**Calculated Fermi velocity and density of states near the Fermi level for crystals of space group P4/mmm**

We calculated Fermi velocity and density of states near the Fermi level for 12 crystals of space group P4/mmm. The method was RPBE and the program was PySCF 2.15.1. The results are collected in the table below. Before these calculations, each structure had been relaxed with PBEsol. The mean atomic mass is not a calculated result. It follows directly from the formula of each crystal.

| crystal | mean Fermi velocity (×10⁵ m/s) | DOS within 0.2 eV of the Fermi level (states/eV per atom) | mean atomic mass (u) |
|---|---|---|---|
| TaWC2 | 8.45 | 0.40 | 97.20 |
| Al2PtRh | 5.85 | 0.39 | 87.99 |
| Ga2PN | 5.60 | 0.40 | 46.11 |
| TiMoN2 | 5.42 | 0.57 | 42.96 |
| ZrMoN2 | 4.98 | 0.64 | 53.80 |
| In2PN | 4.91 | 0.40 | 68.66 |
| CoPtSi2 | 4.87 | 0.63 | 77.55 |
| PtRhIr2 | 4.29 | 1.19 | 170.61 |
| VMoN2 | 3.79 | 0.76 | 43.73 |
| CoIrSi2 | 3.49 | 0.69 | 76.83 |
| TiAlCo2 | 3.34 | 0.43 | 48.18 |
| RuMoN2 | 3.23 | 0.88 | 56.26 |

On the whole, a higher Fermi velocity goes with a lower density of states near the Fermi level in this table. A few crystals may not follow this. The tendency does not hold everywhere. Take ZrMoN2 and TiAlCo2. The Fermi velocity of ZrMoN2 is 4.98 ×10⁵ m/s and that of TiAlCo2 is 3.34 ×10⁵ m/s, so ZrMoN2 has the higher Fermi velocity. Even so, the density of states near the Fermi level of ZrMoN2 is higher than that of TiAlCo2, 0.64 states/eV per atom compared with 0.43 states/eV per atom.